# Point defects in crystals that contain titanium, calculated maximum gap near the Fermi level, defect formation energy and outward shift of the neighbours

The table lists maximum gap near the Fermi level, defect formation energy and outward shift of the neighbours for 15 point defects in crystals that contain titanium, calculated with PBE in the unnamed code.

| crystal | crystal structure | defect | max. gap near the Fermi level (eV) | defect formation energy (eV) | mean outward shift of neighbours (Å) |
|---|---|---|---|---|---|
| Ba2TiPbO6 | P4mm | O vacancy (6-fold site), cell of 39 atoms | 1.08 | 1.786 | −0.123 |
| TiSi2C3 | I-4m2 | C-on-Si antisite, cell of 54 atoms | 0.79 | 4.048 | −0.236 |
| Sr2TiSnO6 | I4/m | O vacancy (4-fold site), cell of 29 atoms | 1.67 | 3.632 | −0.046 |
| MgTi2GeO6 | R3 | Ge vacancy, cell of 39 atoms | 1.28 | −0.587 | 0.079 |
| Ti3Se2O4 | C2 | O vacancy (site 2 of 3), cell of 26 atoms | 0.67 | 5.895 | −0.213 |
| TiSi2O6 | C2 | Si-on-Ti antisite, cell of 36 atoms | 4.12 | 0.932 | −0.178 |
| SrTiO3 | I4/mcm | Sr vacancy, cell of 39 atoms | 1.94 | 8.312 | 0.073 |
| TiSn3O8 | C222 | Ti-on-Sn antisite (site 1 of 2), cell of 36 atoms | 2.42 | −4.123 | −0.081 |
| TiPtSn | half-Heusler | Pt vacancy, cell of 23 atoms | 0.50 | 3.471 | −0.104 |
| Mg2TiO4 | spinel | Mg-on-Ti antisite, cell of 28 atoms | 3.76 | 6.966 | 0.147 |
| TiSn3SeS7 | – | Sn vacancy (next to 5 S and 1 Se), sheet, cell of 35 atoms | 0.36 | 2.821 | −0.049 |
| Ti4Bi2O11 | C2/m | Bi vacancy, cell of 33 atoms | 1.62 | 6.139 | 0.298 |
| TiSiC2 | Cm | Si vacancy (site 4 of 5), cell of 39 atoms | 0.31 | 5.423 | 0.721 |
| Zr3TiO8 | I-42m | O vacancy (4-fold site), cell of 23 atoms | 2.51 | 5.485 | −0.122 |
| TiO2 | C2/m | Ti vacancy (5-fold site), cell of 35 atoms | 2.06 | 4.142 | 0.256 |

Across these crystals, the defect formation energy gives no clear indication of the maximum gap near the Fermi level. For the Si vacancy in TiSiC2 and the O vacancy in Zr3TiO8, the defect formation energy is nearly equal (5.423 eV, 5.485 eV), whereas the maximum gap near the Fermi level is clearly not (0.31 eV, 2.51 eV). Defect energies are for neutral defects, with atoms exchanged with the pure elements.